### Surface energy, mean nearest-neighbour distance and work function of films that contain tin

For 12 films that contain tin, the surface energy, mean nearest-neighbour distance and work function were calculated with PBEsol. The program used was GPAW. The table below shows the results.

| crystal | crystal structure | film | surface energy (J/m²) | mean nearest-neighbour distance (Å) | work function (eV) |
|---|---|---|---|---|---|
| Pd3Sn(111) | Cu3Au type | 13.8 Å | 1.432 | 2.78 | 4.892 |
| AgAu2Sn(001) | Cmcm | 7.4 Å | 0.691 | 2.87 | 4.700 |
| CuAu3Sn4(100) | C2/m | 16.2 Å | 1.019 | 2.67 | 4.597 |
| InAuPdSn(11-20) | P3m1 | 6.3 Å | 0.949 | 2.69 | 4.474 |
| Mn2CuSn(100) | Ama2 | 4.3 Å | 1.418 | 2.59 | 4.469 |
| CoSn(10-10) | P6/mmm | 16.6 Å | 1.427 | 2.53 | 4.267 |
| Sn3Te2Se(11-20) | P-3m1 | 6.6 Å | 0.496 | 2.97 | 4.251 |
| LiCdSn(11-20) | P6_3/mmc | 9.6 Å | 0.521 | 2.87 | 4.109 |
| InSn(010) | C2/m | 10.2 Å | 0.491 | 3.16 | 4.027 |
| In2Sn(010) | C2/m | 8.4 Å | 0.518 | 3.20 | 3.972 |
| BaGa4Sn(11-20) | P3m1 | 4.8 Å | 0.549 | 2.77 | 3.651 |
| ScCoSn(110) | Fmmm | 9.1 Å | 1.180 | 2.52 | 3.563 |

As a rule of thumb for this table, the larger the mean nearest-neighbour distance, the lower the surface energy. Not every pair of crystals follows it. The tendency does not hold for Pd3Sn(111) and CuAu3Sn4(100). For Pd3Sn(111), the mean nearest-neighbour distance is 2.78 Å and the surface energy is 1.432 J/m². For CuAu3Sn4(100), they are 2.67 Å and 1.019 J/m². So Pd3Sn(111) has the larger mean nearest-neighbour distance but the higher surface energy.